### Calculated elastic constant C44, Young's modulus and formation energy of crystals that contain iron

For 18 crystals that contain iron we compute the elastic constant C44, Young's modulus and formation energy with PET-OMat-S in UPET. The table gives the values.

```
crystal                    C44 (GPa)  Young's modulus (GPa)  formation energy (eV/atom)
Mn4FeCo3 (P4/mmm)             119.77                 242.39                      -0.016
Fe2Co3Pt3 (P4mm)              121.70                 220.20                      -0.123
LiFe3Co3Si3Ge (R3m)            59.58                 204.01                      -0.328
MnFePt6 (Fm-3m)               100.68                 203.46                      -0.290
MnFeNi4Pd2 (P-4m2)            104.75                 197.76                      -0.099
MnFe3Co10 (P3m1)               71.00                 189.79                       0.041
V7Fe6 (R-3m)                   58.93                 183.52                      -0.124
MnFe6Ge (P4/mmm)              118.08                 179.39                      -0.022
FeCo2Si6 (P-3m1)               62.58                 178.09                      -0.378
Fe6Co6NiPt (P4mm)             116.42                 167.57                      -0.037
VFeSb (half-Heusler)           44.02                 161.20                      -0.203
FeCoN2 (P-4m2)                 54.91                 136.85                      -0.100
MnFe4Ni2 (R-3m)                43.63                 130.68                       0.096
Fe2CoNi (I-4m2)                87.91                 115.29                       0.011
AlInFe2Cu2 (P-6m2)             31.05                 100.80                       0.080
Fe2TeSe (P-3m1)                24.76                  78.11                       0.027
NbFeN2 (P-4m2)                 15.82                  66.49                      -0.441
PrFeS3 (cubic perovskite)      18.26                  61.44                      -0.938
```

The elastic constant C44 spans from 15.82 GPa for NbFeN2 to 121.70 GPa for Fe2Co3Pt3. In most cases a higher elastic constant C44 comes with a higher Young's modulus. Fe6Co6NiPt departs from this tendency. Its elastic constant C44 is higher than that of LiFe3Co3Si3Ge (116.42 GPa against 59.58 GPa), but its Young's modulus is lower (167.57 GPa against 204.01 GPa). Grouping the 3 crystals that contain platinum gives a mean elastic constant C44 of 112.93 GPa. Outside this group the mean is 61.00 GPa.